Table of bulk modulus, maximum zone-centre phonon frequency without LO shift, shear modulus and minimum optical phonon frequency for crystals of space group Cm

Listed below are the bulk modulus, maximum zone-centre phonon frequency without LO shift, shear modulus and minimum optical phonon frequency of 17 crystals of space group Cm. The numbers come from calculations with PET-OMat-S as the method and UPET as the code.

| crystal | bulk modulus (GPa) | max. phonon at Γ, no LO shift (cm⁻¹) | shear modulus (GPa) | min. optical phonon at Γ (cm⁻¹) |
|---|---|---|---|---|
| Cu6SeS5 | 78.2 | 426 | 22.5 | 18 |
| GaIn7Sb7P | 39.0 | 295 | 20.6 | 26 |
| GaIn2SbAs2 | 46.5 | 229 | 25.4 | 46 |
| GaInAsN | 79.7 | 510 | 37.8 | 49 |
| Al2In3As2P3 | 61.8 | 406 | 33.6 | 50 |
| HfTaSi3Ge | 136.2 | 403 | 66.5 | 61 |
| Sc2FeSbO6 | 54.5 | 683 | 24.8 | 65 |
| CoNi7SiGe7 | 139.9 | 361 | 52.0 | 67 |
| Fe3CoPt3 | 152.1 | 243 | 60.8 | 78 |
| Ca4LiGaAs4 | 41.2 | 453 | 25.1 | 79 |
| Fe3CoPd3 | 139.4 | 242 | 46.0 | 90 |
| NbW4Si7Ge3 | 191.7 | 386 | 141.7 | 97 |
| Fe2NiPdPt2 | 159.6 | 254 | 108.6 | 100 |
| Sc4In3N7 | 179.8 | 562 | 110.6 | 121 |
| NbVAs4 | 109.4 | 287 | 80.7 | 131 |
| Fe3CoNi3 | 155.6 | 284 | 64.2 | 141 |
| Ti3CrCN3 | 255.2 | 683 | 156.0 | 146 |

In the minimum optical phonon frequency column, the top value is found for Ti3CrCN3 and the bottom value for Cu6SeS5, 146 cm⁻¹ and 18 cm⁻¹ respectively. Crystals with a higher shear modulus tend to have a higher minimum optical phonon frequency as well. HfTaSi3Ge and Ca4LiGaAs4 go against this tendency: HfTaSi3Ge has the higher shear modulus (66.5 GPa against 25.1 GPa), yet its minimum optical phonon frequency is lower, 61 cm⁻¹ against 79 cm⁻¹.